## A computational survey of band gap and electron affinity in films that contain lead

Using LDA within PySCF 2.15.1, we calculated the band gap and electron affinity of 9 films that contain lead. The results are collected in the table. The crystal structures were relaxed beforehand with PBEsol.

```json
[
  {"crystal": "PbSe(001)", "crystal structure": "rock salt", "film": "18.3 Å", "band gap (eV)": 0.7, "electron affinity (eV)": 4.05},
  {"crystal": "Sn2PbS3(11-20)", "crystal structure": "P-3m1", "film": "8.2 Å", "band gap (eV)": 0.8, "electron affinity (eV)": 3.88},
  {"crystal": "GePbSeS(100)", "crystal structure": "Pmn2_1", "film": "6.1 Å", "band gap (eV)": 0.4, "electron affinity (eV)": 4.40},
  {"crystal": "Pb2SeS(100)", "crystal structure": "Pmn2_1", "film": "8.6 Å", "band gap (eV)": 0.9, "electron affinity (eV)": 3.85},
  {"crystal": "SnPbTeSe(11-20)", "crystal structure": "R3m", "film": "4.4 Å", "band gap (eV)": 1.0, "electron affinity (eV)": 3.92},
  {"crystal": "Cd2SnPb2S5(11-20)", "crystal structure": "R3m", "film": "6.0 Å", "band gap (eV)": 0.3, "electron affinity (eV)": 4.64},
  {"crystal": "SiGe2Pb(11-20)", "crystal structure": "R3m", "film": "4.2 Å", "band gap (eV)": 0.4, "electron affinity (eV)": 4.46},
  {"crystal": "SnPbSeS(11-20)", "crystal structure": "R3m", "film": "6.3 Å", "band gap (eV)": 0.3, "electron affinity (eV)": 4.28},
  {"crystal": "Ge2SnPb(100)", "crystal structure": "Pmn2_1", "film": "4.4 Å", "band gap (eV)": 0.3, "electron affinity (eV)": 4.53}
]
```

Averaged over the 3 crystals that contain germanium, the band gap is 0.4 eV. The other crystals average 0.7 eV. Crystals with a larger band gap tend to have a smaller electron affinity. One departure from the trend concerns SiGe2Pb(11-20) and SnPbSeS(11-20): the band gap of SiGe2Pb(11-20) is larger (0.4 eV versus 0.3 eV), yet its electron affinity (4.46 eV) is larger than that of SnPbSeS(11-20) (4.28 eV).